### Density and mean nearest-neighbour distance for a set of crystals that contain iron

Using UPET at the PET-OMat-S level, we obtained the density and mean nearest-neighbour distance of 17 crystals that contain iron, as listed below. Unlike the other columns, the mean atomic mass is obtained from the formula rather than from the calculations.

```
crystal             density (g/cm³)  mean nearest-neighbour distance (Å)  mean atomic mass (u)
KScFe2O4 (P4/mmm)              3.96                               2.1438                  32.5
MnFeB8 (C2/m)                  4.49                               1.7739                  19.7
CrFeO3 (R3c)                   4.96                               1.9876                  31.2
La4FeCuO8 (Cmmm)               6.45                               2.2269                  57.4
Ti2FeCo (P4/mmm)               6.70                               2.5686                  52.6
Ta4FeS8 (F-43m)                6.83                               2.3828                  79.7
LaMnFeGe2 (I-4m2)              7.23                               2.5842                  79.0
MnFeAs (P-62m)                 7.84                               2.4276                  61.9
MnFePdSi (F-43m)               8.04                               2.5431                  61.3
MnFe7 (P2/m)                   8.21                               2.4342                  55.7
Fe3Ni2 (P4/mmm)                8.36                               2.4863                  57.0
Mn5Fe4Co6Ni (Fmmm)             8.63                               2.4712                  56.9
Fe3Sn (Cu3Au type)             8.66                               2.6877                  71.6
MnFePd2 (I-4m2)                9.31                               2.6798                  80.9
FeMoBiP (Pm)                   9.55                               2.4489                  97.9
HfFeSi (Pnma)                 10.04                               2.4602                  87.5
FeW (Cmmm)                    14.28                               2.6162                 119.8
```

There is a clear tendency for the density to be higher in crystals whose mean nearest-neighbour distance is larger. Exceptions do occur. LaMnFeGe2 has a larger mean nearest-neighbour distance than FeMoBiP (2.5842 Å against 2.4489 Å), yet its density is lower (7.23 g/cm³ against 9.55 g/cm³). Similar mean nearest-neighbour distances do not guarantee similar densities: LaMnFeGe2 and FeW have mean nearest-neighbour distances of 2.5842 Å and 2.6162 Å but densities of 7.23 g/cm³ and 14.28 g/cm³. At 2.6877 Å, the mean nearest-neighbour distance of Fe3Sn is the largest in the table. That of MnFeB8, 1.7739 Å, is the smallest. Calculations of this kind do not show whether all of these crystals can be made, and some of them exist only on paper.